The table lists the defect formation energy and maximum shift of a host atom of 14 hydrogen interstitials, all calculated with PBEsol in the unnamed plane-wave code.

| crystal | crystal structure | defect | defect formation energy (eV) | max. shift of a host atom (Å) |
|---|---|---|---|---|
| AlIn3S6 | R3 | H interstitial, cell of 31 atoms | 1.02 | 0.3 |
| TiSnS4 | Imma | H interstitial, cell of 37 atoms | 1.96 | 0.0 |
| AlGa3P2N2 | Cm | H interstitial, cell of 33 atoms | 0.71 | 0.8 |
| CdS | zinc blende | H interstitial, cell of 33 atoms | 1.68 | 0.5 |
| ZrH | P4_2/mmc | H interstitial, cell of 33 atoms | 0.11 | 0.0 |
| YNbO4 | P2/c | H interstitial, cell of 25 atoms | 1.59 | 0.2 |
| MoO3 | P2_1/c | H interstitial, cell of 33 atoms | −0.89 | 0.3 |
| La3AlO | Pm-3m | H interstitial, cell of 41 atoms | −0.39 | 0.1 |
| SiGe9 | R3m | H interstitial, cell of 41 atoms | 1.30 | 0.5 |
| TaAlO4 | Pbcn | H interstitial, cell of 49 atoms | 1.16 | 0.2 |
| GaP | wurtzite | H interstitial, cell of 37 atoms | 1.84 | 0.5 |
| TaV2 | cubic Laves | H interstitial, cell of 25 atoms | −0.81 | 0.1 |
| HfTi4N5 | R-3m | H interstitial, cell of 41 atoms | 1.88 | 0.1 |
| ScN | rock salt | H interstitial, cell of 33 atoms | 0.74 | 0.1 |

Whether the maximum shift of a host atom is high or low tells little about the defect formation energy of these crystals. Of the crystals in the table, the H interstitial in TiSnS4 has the highest defect formation energy, at 1.96 eV, and the H interstitial in MoO3 the lowest, at −0.89 eV. The defects are neutral, and their energies refer to atoms exchanged with the pure elements.